## Crystals that contain gadolinium, net spin moments per atom

For 9 crystals that contain gadolinium, the table gives the net spin moments per atom as calculated with PBE in FLEUR MaX-R8.1. The structures used here are those relaxed with PBEsol. Unlike the other columns, the mean atomic mass is fixed by the chemical formula.

| crystal | mean atomic mass (u) | net moment per atom (μB) |
|---|---|---|
| Gd2SeS (R-3m) | 106 | 0.000 |
| LiGdSe2 (R-3m) | 81 | 1.750 |
| GdYO3 (P3m1) | 59 | 1.400 |
| Gd2YO2 (I4/mmm) | 87 | 2.881 |
| Gd2GaAu2Bi (P-6m2) | 165 | 2.412 |
| GdOF (R-3m) | 64 | 2.333 |
| Gd2O3 (C2/m) | 72 | 2.800 |
| Gd2SeO (R-3m) | 102 | 0.000 |
| Gd2O3 (P-4m2) | 72 | 2.800 |

No clear connection between the net spin moment per atom and the mean atomic mass can be seen here. The 3 crystals that contain selenium have a mean net spin moment per atom of 0.583 μB. The others have a mean of 2.438 μB.